# The volume per atom and density of crystals that contain scandium

The following table contains the volume per atom and density of 10 crystals that contain scandium. These values were obtained by calculation with PBE, run in the unnamed plane-wave code. The mean atomic mass did not come from the calculations. It was obtained directly from the formula of each crystal.

| crystal | structure | volume per atom (Å³) | mean atomic mass (u) | density (g/cm³) |
|---|---|---|---|---|
| Sc2B5F | P-6m2 | 13.48 | 20.4 | 2.5 |
| ScBS3 | cubic perovskite | 15.19 | 30.4 | 3.3 |
| ScCr2 | P6/mmm | 16.74 | 49.6 | 4.9 |
| Sc2H | Pmna | 17.20 | 30.3 | 2.9 |
| Sc4BP3 | P-3m1 | 18.12 | 35.4 | 3.2 |
| Sc7As | P4/mmm | 22.54 | 48.7 | 3.6 |
| Sc3Cl2 | P-3m1 | 23.24 | 41.2 | 2.9 |
| YSc2Pt2 | I4/mmm | 23.52 | 113.8 | 8.0 |
| Sc4Hf | Pm-3m | 25.05 | 71.7 | 4.8 |
| ScIn3Rh | P6/mmm | 27.81 | 98.5 | 5.9 |

On the whole, where the mean atomic mass was higher, the volume per atom was larger too. This tendency did not hold for ScCr2 and Sc4BP3. Although ScCr2 had the higher mean atomic mass (49.6 u against 35.4 u), its volume per atom of 16.74 Å³ was smaller than the 18.12 Å³ of Sc4BP3. For ScCr2 and Sc7As, the mean atomic mass was close (49.6 u and 48.7 u), whereas the volume per atom was not: 16.74 Å³ for ScCr2 and 22.54 Å³ for Sc7As. Averaged over the 3 crystals that contain boron, the volume per atom was 15.60 Å³, and over the remaining ones 22.30 Å³. No crystal in the table exceeded ScIn3Rh in volume per atom (27.81 Å³), and none fell below Sc2B5F (13.48 Å³).